Calculated volume per atom and formation energy of crystals of space group Cmm2

We calculated the volume per atom and formation energy of 21 crystals of space group Cmm2. The method was MACE-MPA-0, and the program was MACE 0.3.16. The results are in the table. The mean atomic mass came from the formula alone, not from the calculations.

```
crystal      volume per atom (Å³)  mean atomic mass (u)  formation energy (eV/atom)
HfSi2GeO8                     9.5                 36.27                     -2.6624
Ti2GeSnO8                    10.9                 34.59                     -2.4495
Hf2TiSiO8                    10.9                 46.74                     -3.2594
Mn3Fe5                       11.2                 55.50                      0.0255
Hf2NbSiO8                    11.4                 50.50                     -3.1115
ZrHf2SiO8                    11.6                 50.36                     -3.3151
Fe3Co2Ni2W                   11.7                 73.33                      0.0248
Hf2GeSnO8                    11.9                 56.36                     -2.6957
ZrCo3Ni3Si6                  12.1                 47.12                     -0.5832
ZrCoNi5Si6                   12.2                 47.09                     -0.5823
Zr2GeSnO8                    12.2                 41.81                     -2.5719
FeCo2Ni2W3                   12.6                105.33                      0.0492
Ba2SrTi3O9                   13.0                 43.32                     -3.2478
Ta2W3Mo                      16.7                168.23                     -0.0382
Cu2Ag2SO                     19.4                 65.15                     -0.2275
GaIn3As2N2                   20.4                 74.01                      0.0055
Si5Sn2C                      20.7                 48.73                      0.2828
SiGeSn2Se8                   25.8                 80.83                     -0.0709
TaAu3Te2S2                   28.4                136.40                     -0.2957
AlIn3Sb2P2                   29.3                 84.61                     -0.1888
CdHg3Te2Se2                  33.9                140.92                     -0.2827
```

A larger volume per atom generally went with a higher mean atomic mass. This was a tendency, not a strict rule. Ba2SrTi3O9 went against this. Its volume per atom was larger than that of Mn3Fe5 (13.0 Å³ against 11.2 Å³). Yet its mean atomic mass was lower: 43.32 u against 55.50 u. Down one group, the volume per atom showed no steady trend: Ti2GeSnO8 10.9 Å³, Zr2GeSnO8 12.2 Å³, Hf2GeSnO8 11.9 Å³. CdHg3Te2Se2 had the largest volume per atom in the table, 33.9 Å³. HfSi2GeO8 had the smallest, 9.5 Å³. The 9 crystals that contain oxygen had a mean volume per atom of 12.3 Å³. The others averaged 19.6 Å³.